Gap between filled and empty levels and defect formation energy of point defects in crystals that contain magnesium

The gap between filled and empty levels and defect formation energy below were calculated for 8 point defects in crystals that contain magnesium with r2SCAN, using VASP.

| crystal | crystal structure | defect | gap between filled and empty levels (eV) | defect formation energy (eV) |
|---|---|---|---|---|
| KMgBi | P4/nmm | Bi vacancy, cell of 23 atoms | 0.000 | 3.351 |
| MgGeCS | Pmm2 | S-on-Ge antisite, cell of 32 atoms | 0.748 | 1.898 |
| MgAlInO4 | Imma | In vacancy, cell of 27 atoms | 0.000 | 8.579 |
| MgZn2Se3 | P3m1 | Zn-on-Mg antisite, cell of 24 atoms | 2.020 | 1.201 |
| MgCd4Te4Se | Cm | Kr interstitial, cell of 31 atoms | 1.240 | 2.808 |
| MgZn3O4 | P3m1 | Mg-on-Zn antisite (site 1 of 6), cell of 48 atoms | 1.665 | -2.551 |
| MgBe2As2 | P-3m1 | Be vacancy, cell of 44 atoms | 0.000 | 1.326 |
| MgO | wurtzite | Mg vacancy, cell of 47 atoms | 0.000 | 3.565 |

At 8.579 eV, the defect formation energy of the In vacancy in MgAlInO4 is the highest in the table. At -2.551 eV, that of the Mg-on-Zn antisite in MgZn3O4 is the lowest. On the whole, the gap between filled and empty levels is smaller where the defect formation energy is higher. The Kr interstitial in MgCd4Te4Se and the Be vacancy in MgBe2As2 are an exception. With 2.808 eV against 1.326 eV, the Kr interstitial in MgCd4Te4Se has the higher defect formation energy, yet its gap between filled and empty levels of 1.240 eV is larger than the 0.000 eV of the Be vacancy in MgBe2As2.